### Computed band gap and formation energy for crystals of space group I4/mcm

Listed below are band gap and formation energy of 18 crystals of space group I4/mcm. Every value was calculated with PBE using Quantum ESPRESSO.

```json
[
  {"crystal": "Ba3HfO5", "band gap (eV)": 2.692, "formation energy (eV/atom)": -2.8685},
  {"crystal": "GaBiO3", "band gap (eV)": 1.333, "formation energy (eV/atom)": -1.3607},
  {"crystal": "CsPbF3", "band gap (eV)": 3.137, "formation energy (eV/atom)": -2.5288},
  {"crystal": "HgPbSe2", "band gap (eV)": 0.179, "formation energy (eV/atom)": -0.2306},
  {"crystal": "AgAuF4", "band gap (eV)": 1.067, "formation energy (eV/atom)": -1.1124},
  {"crystal": "LuAlO3", "band gap (eV)": 4.162, "formation energy (eV/atom)": -3.2452},
  {"crystal": "Ta2Si", "band gap (eV)": 0.000, "formation energy (eV/atom)": -0.5551},
  {"crystal": "IrRu2", "band gap (eV)": 0.000, "formation energy (eV/atom)": 0.3956},
  {"crystal": "Mo5Ge3", "band gap (eV)": 0.000, "formation energy (eV/atom)": -0.1116},
  {"crystal": "SrCu2P2O6", "band gap (eV)": 0.000, "formation energy (eV/atom)": -1.3256},
  {"crystal": "TiSb2", "band gap (eV)": 0.000, "formation energy (eV/atom)": -0.3877},
  {"crystal": "KAgF3", "band gap (eV)": 0.000, "formation energy (eV/atom)": -1.8540},
  {"crystal": "NaAuF4", "band gap (eV)": 2.066, "formation energy (eV/atom)": -1.7220},
  {"crystal": "In2Ag", "band gap (eV)": 0.000, "formation energy (eV/atom)": -0.0334},
  {"crystal": "Tl2Au", "band gap (eV)": 0.000, "formation energy (eV/atom)": -0.0238},
  {"crystal": "LaScO3", "band gap (eV)": 3.350, "formation energy (eV/atom)": -3.4569},
  {"crystal": "Ta2Ni", "band gap (eV)": 0.000, "formation energy (eV/atom)": -0.2384},
  {"crystal": "RbO3", "band gap (eV)": 0.000, "formation energy (eV/atom)": -0.5581}
]
```

- In most cases, the band gap is smaller where the formation energy is higher.
- Compare HgPbSe2 with SrCu2P2O6: HgPbSe2 has the higher formation energy, −0.2306 eV/atom against −1.3256 eV/atom, and still its band gap (0.179 eV) is larger than that of SrCu2P2O6 (0.000 eV).
- On average, the formation energy is −2.1358 eV/atom for the 6 crystals that contain oxygen and −0.7002 eV/atom for the others.
- The formation energy is highest for IrRu2 (0.3956 eV/atom) and lowest for LaScO3 (−3.4569 eV/atom).